Transverse speed of sound, longitudinal speed of sound, shear modulus and lattice parameter a of crystals of space group Pc that contain phosphorus: calculated values

I ran PET-MAD-S 1.6 calculations in UPET 0.3.1 for 6 crystals of space group Pc that contain phosphorus, and the table gives their transverse speed of sound, longitudinal speed of sound, shear modulus and lattice parameter a.

```
crystal  transverse speed of sound (km/s)  longitudinal speed of sound (km/s)  shear modulus (GPa)   a (Å)
HgPdP4                                2.1                               4.193                 27.8  6.2747
CdPdP4                                2.5                               4.771                 31.4  6.3962
TaNbAsP                               3.2                               5.596                 98.3  4.8143
ZnPdP4                                3.3                               5.887                 52.5  5.9612
TaNbP2                                3.4                               5.870                 99.4  4.7173
AlGaPN                                4.1                               7.198                 64.2  5.8323
```

Where the shear modulus is higher, the lattice parameter a is mostly smaller. An exception to this is CdPdP4. Its shear modulus (31.4 GPa) is higher than that of HgPdP4 (27.8 GPa), yet its lattice parameter a (6.3962 Å) is larger than the 6.2747 Å of HgPdP4.